### Results for films with (11-20) faces (net spin moment per atom, surface energy, work function and band gap)

The table lists 8 films with (11-20) faces with their net spin moment per atom, surface energy, work function and band gap. Every value comes from my PBE calculations in VASP.

```
crystal          crystal structure   film  net moment per atom (μB)  surface energy (J/m²)  work function (eV)  band gap (eV)
CoRh(11-20)                   R-3m  4.0 Å                     1.363                  2.214               4.351           0.00
CoNiCu(11-20)                 P3m1  3.8 Å                     0.859                  2.042               4.405           0.00
CoNiPt(11-20)                 P3m1  4.0 Å                     1.054                  2.008               4.820           0.00
FePd(11-20)                   R-3m  8.1 Å                     1.666                  1.629               4.440           0.00
MgFeB4(11-20)               P6/mmm  6.0 Å                     0.113                  1.831               4.441           0.00
TiMnSbAs(11-20)               P3m1  7.5 Å                     0.971                  1.010               4.517           0.00
KTiS2(11-20)                  R-3m  7.3 Å                     0.230                  0.285               2.942           0.00
MnFeTe2(11-20)               P-3m1  6.2 Å                     1.601                  0.649               4.489           0.00
```

Of all the crystals here, CoRh(11-20) has the highest surface energy, 2.214 J/m², and KTiS2(11-20) the lowest surface energy, 0.285 J/m². In this table, net spin moment per atom does not follow surface energy in any consistent direction. For the 3 crystals that contain cobalt I get a mean surface energy of 2.088 J/m², against 1.081 J/m² for all the others.